Calculated surface energy, band gap and ionisation energy for films with (11-20) faces that contain chlorine

For 11 films with (11-20) faces that contain chlorine, surface energy, band gap and ionisation energy were calculated with PBEsol in Quantum ESPRESSO and are given in the table.

```
crystal,crystal structure,film,surface energy (J/m²),band gap (eV),ionisation energy (eV)
Li4NCl(11-20),R-3m,7.2 Å,0.58,1.466,3.498
SrClF(11-20),P6_3/mmc,8.2 Å,0.53,5.291,6.773
Na5BrCl4(11-20),R-3m,8.0 Å,0.33,4.062,6.109
Na3YCl6(11-20),R-3,14.1 Å,0.29,4.556,7.028
K5Br2Cl3(11-20),R-3m,6.8 Å,0.26,3.935,5.516
Li2Ag2BrCl3(11-20),R3m,7.6 Å,0.25,2.538,6.092
RbKCl2(11-20),R-3m,4.5 Å,0.22,4.630,5.983
Cd2PCl(11-20),P3m1,4.3 Å,0.19,1.945,5.720
LiAg2BrCl2(11-20),P3m1,3.8 Å,0.13,2.599,6.261
KClO3(11-20),R3m,8.6 Å,0.13,5.291,6.478
CuCl(11-20),wurtzite,7.5 Å,0.05,1.358,5.347
```

The highest surface energy was found for Li4NCl(11-20), at 0.58 J/m². The lowest surface energy was that of CuCl(11-20), at 0.05 J/m². The data gave no sign of a clear link between surface energy and band gap.